**Computed density of states near the Fermi level, formation energy and mean nearest-neighbour distance for crystals of two elements**

We calculated the density of states near the Fermi level, formation energy and mean nearest-neighbour distance of 10 crystals of two elements with SCAN in VASP and list the results below.

```
crystal           DOS within 0.2 eV of the Fermi level (states/eV per atom)  formation energy (eV/atom)  mean nearest-neighbour distance (Å)
TiAl4 (I4/mmm)                                                          0.5                       −0.19                                 2.79
InBi (R-3m)                                                             0.6                        0.14                                 3.45
LiCu5 (P6/mmm)                                                          0.3                        0.04                                 2.46
GaPb (CsCl type)                                                        0.4                        0.16                                 3.19
Al4Cu (I4/mmm)                                                          0.3                       −0.11                                 2.67
SnS (P4_2/mmc)                                                          0.5                       −0.12                                 2.68
WSb2 (I4/mcm)                                                           0.6                        0.38                                 2.86
SiGe (NiAs type)                                                        0.3                        0.45                                 2.61
NbN (NiAs type)                                                         0.2                       −1.34                                 2.21
TiN (rock salt)                                                         0.4                       −1.99                                 2.12
```

No crystal in the table exceeds InBi in mean nearest-neighbour distance, at 3.45 Å, and none falls below TiN, at 2.12 Å. Ordered by mean nearest-neighbour distance, the crystals fall roughly into the same order of density of states near the Fermi level.

Al4Cu is an exception: its mean nearest-neighbour distance is larger than that of TiN (2.67 Å against 2.12 Å), yet its density of states near the Fermi level is lower (0.3 states/eV per atom against 0.4 states/eV per atom). GaPb and TiAl4 also break the trend: the mean nearest-neighbour distance of GaPb is larger, at 3.19 Å compared with 2.79 Å, yet its density of states near the Fermi level is lower, at 0.4 states/eV per atom compared with 0.5 states/eV per atom. With a mean nearest-neighbour distance of 2.67 Å, Al4Cu nearly matches SnS at 2.68 Å, yet the density of states near the Fermi level differs markedly, 0.3 states/eV per atom against 0.5 states/eV per atom.